**A comparison of substitution energy and change in volume per atom in tungsten-doped crystals**

In the following table, 15 tungsten-doped crystals are compared by their substitution energy and change in volume per atom. These values come from calculations with PET-OMat-S in UPET.

```
crystal,crystal structure,defect,substitution energy (eV),change in volume (%)
VMoN2,P-3m1,"W-doped, cell of 32 atoms",0.26,0.11
Ti2CrN3,P-3m1,"W-doped, cell of 24 atoms",0.87,1.44
TaCd3,P4/mmm,"W-doped, +0.5% biaxial strain in the (001) plane, cell of 32 atoms",1.07,-0.41
TiMoN2,P6_3/mmc,"W-doped, cell of 32 atoms",0.06,0.15
TiMoCN,P3m1,"W-doped, cell of 36 atoms",0.15,0.07
TiVSi4,P2_1/m,"W-doped, cell of 24 atoms",0.93,0.90
HfTi2CN2,P3m1,"W-doped, cell of 24 atoms",2.59,-1.43
Co,fcc,"W-doped, cell of 27 atoms",0.55,1.35
TiNbC2,R-3m,"W-doped, cell of 28 atoms",1.85,0.10
TaNb3CN3,P4mm,"W-doped, cell of 32 atoms",1.95,-0.40
TiNb2MoN4,P-3m1,"W-doped, cell of 32 atoms",2.38,0.05
Mo,bcc,"W-doped, cell of 32 atoms",-0.02,0.08
ZrN,I4/mmm,"W-doped, −0.75% biaxial strain in the (001) plane, cell of 32 atoms",3.81,-0.60
MoN,Amm2,"W-doped, −3% biaxial strain in the (10-10) plane, cell of 32 atoms",0.41,0.06
Zr2HfCN2,I4mm,"W-doped, cell of 30 atoms",3.47,-0.95
```

Looking at the change in volume per atom, the two ends of the range are W-doped Ti2CrN3 with 1.44 % and W-doped HfTi2CN2 with -1.43 %. On the whole, the substitution energy tends to be lower where the change in volume per atom is larger. W-doped Ti2CrN3 and W-doped Mo go against this tendency. W-doped Ti2CrN3 has the larger change in volume per atom of the two (1.44 % against 0.08 %), but its substitution energy (0.87 eV) is higher than that of W-doped Mo (-0.02 eV). Here the defects carry no charge, and the energies assume that atoms are exchanged with the pure elements.